For 6 crystals of space group Amm2 that contain boron, the density, mean nearest-neighbour distance and lattice parameter c were calculated in the unnamed plane-wave code at the LDA level and are listed below.

| crystal | density (g/cm³) | mean nearest-neighbour distance (Å) | c (Å) |
|---|---|---|---|
| V6BC3 | 6.601 | 2.0473 | 7.679 |
| Ru3OsB8 | 9.192 | 1.9138 | 8.023 |
| Fe3OsB8 | 7.934 | 1.8588 | 7.600 |
| Ti6BC3 | 5.388 | 2.1297 | 7.983 |
| Mo6BC3 | 9.638 | 2.2430 | 8.479 |
| Rh3OsB8 | 9.124 | 1.9013 | 7.975 |

Mean nearest-neighbour distance and lattice parameter c tend to rise together here, with some exceptions. Against the tendency, V6BC3 shows a larger mean nearest-neighbour distance than Ru3OsB8 (2.0473 Å vs. 1.9138 Å), while its lattice parameter c is smaller (7.679 Å vs. 8.023 Å). Lattice parameter c ranges from 7.600 Å for Fe3OsB8 up to 8.479 Å for Mo6BC3. Volumes from LDA tend to be slightly smaller than measured ones, which makes the densities slightly too high.